# Results for point defects in crystals that contain arsenic: change in volume per atom and distance to the site's neighbours

We calculated the change in volume per atom and distance to the site's neighbours of 13 point defects in crystals that contain arsenic with r2SCAN. The runs were done in the unnamed plane-wave code. The table below collects the results.

| crystal | crystal structure | defect | change in volume (%) | mean distance to neighbours (Å) |
|---|---|---|---|---|
| Al3BAs4 | P3m1 | O-doped, cell of 32 atoms | -4.2 | 2.0666 |
| InAs | zinc blende | 6.25% B | -4.2 | 2.1690 |
| AlIn5As2P4 | Cm | N-doped, cell of 36 atoms | -2.9 | 2.1912 |
| BeSnAs2 | I-42d | Si-doped, cell of 32 atoms | -1.9 | 2.4089 |
| Al3InBAs5 | R3m | Ga-doped, cell of 40 atoms | -1.3 | 2.4155 |
| Al6SbAs5 | P3m1 | Si-doped, cell of 48 atoms | -0.4 | 2.4311 |
| Al2Ga4SbAs5 | Pm | Ge-doped, cell of 48 atoms | -1.0 | 2.4325 |
| TaNb3AsP3 | Cm | O-doped, cell of 24 atoms | -2.3 | 2.4407 |
| GaInAsP | R3m | Si-doped, cell of 28 atoms | 0.6 | 2.4920 |
| GaInAs2 | P3m1 | Ge-doped, cell of 32 atoms | -0.7 | 2.5025 |
| Ga2In2As3P | R3m | Sn-doped, cell of 32 atoms | 1.0 | 2.5991 |
| Nb4As3P | C2 | Se-doped, cell of 32 atoms | 0.0 | 2.6071 |
| In4SbAs2P | Amm2 | 12.5% Sn | 1.2 | 2.7763 |

Crystals with a larger distance to the site's neighbours tend to have a larger change in volume per atom. The trend is not strict. O-doped TaNb3AsP3 and Ga-doped Al3InBAs5 run against this trend. O-doped TaNb3AsP3 has the larger distance to the site's neighbours (2.4407 Å against 2.4155 Å). Yet its change in volume per atom is smaller (-2.3 % against -1.3 %). We separate the 4 crystals that contain gallium from the rest. Their mean change in volume per atom is 0.0 %, against -1.8 % for the others.